## Crystals that contain sodium, with calculated minimum direct gaps

For 13 crystals that contain sodium we calculated the minimum direct gaps with WC, using GPAW 26.7.0, and collected the results in the table below. The atomic positions and cell shapes were taken from a prior relaxation with PBEsol. The mean atomic mass is included for reference. It follows from the formula and involves no calculation of the crystal.

```
crystal               structure  minimum direct gap (eV)  mean atomic mass (u)
Cs2NaScF6                 Fm-3m                     7.01                  44.8
NaMgF3         cubic perovskite                     6.56                  20.9
NaLaZr2O6                  Imm2                     3.85                  44.0
NaLiLa2Hf4O12                P1                     3.84                  60.7
NaLaZr2O6                    Cm                     3.66                  44.0
Na3TaS4                   P-43m                     3.40                  47.3
NaNO2                      Imm2                     2.61                  17.2
KNaTa2O6                   Amm2                     2.33                  52.0
NaIO4                    I4_1/a                     2.12                  35.6
NaLaTi2O6                 I-42m                     2.11                  35.4
NaNbO3                   P4/mbm                     1.98                  32.8
NaLiBi2O6                    R3                     0.73                  54.4
NaIn3P2Te2                P-4m2                     0.40                  85.6
```

- Cs2NaScF6 has the largest minimum direct gap in the table, at 7.01 eV. The smallest minimum direct gap belongs to NaIn3P2Te2, at 0.40 eV.
- Sorting by minimum direct gap does not put the crystals in any recognisable order of mean atomic mass.
- Of the crystals in the table, 9 contain oxygen. Their minimum direct gap averages 2.58 eV, while the other crystals average 4.34 eV.